# Table of density, minimum optical phonon frequency and volume per atom for crystals that contain tungsten

The table below lists the density, minimum optical phonon frequency and volume per atom of 8 crystals that contain tungsten, as calculated with PET-MAD-S 1.6 in UPET.

\begin{tabular}{lrrrr}
\hline
crystal & structure & density (g/cm³) & min. optical phonon at Γ (cm⁻¹) & volume per atom (Å³) \\
\hline
WSe3 & P6/mmm & 5.60 & -76 & 31.193 \\
CsW2C6 & Fd-3m & 5.11 & -322 & 20.694 \\
W4BTe & I-4m2 & 14.30 & -75 & 16.916 \\
TiAl2W & P3m1 & 7.41 & -98 & 15.995 \\
IrWGe2 & Heusler & 14.89 & 122 & 14.530 \\
Ti5W3C4 & R3m & 9.12 & 26 & 12.735 \\
MgZn2WO6 & I4/m & 6.69 & -289 & 10.793 \\
HfWH2O6 & R-3 & 8.48 & -1502 & 9.018 \\
\hline
\end{tabular}

In general, the density is higher where the minimum optical phonon frequency is higher. This does not hold for WSe3 compared with HfWH2O6. With a higher minimum optical phonon frequency, -76 cm⁻¹ versus -1502 cm⁻¹, WSe3 nonetheless has a lower density, 5.60 g/cm³ versus 8.48 g/cm³. WSe3 and W4BTe have nearly the same minimum optical phonon frequency (-76 cm⁻¹ and -75 cm⁻¹) but clearly different densities (5.60 g/cm³ and 14.30 g/cm³). Negative frequencies in the table below stand for imaginary phonon modes. A structure with such modes is not stable in the form in which it was computed.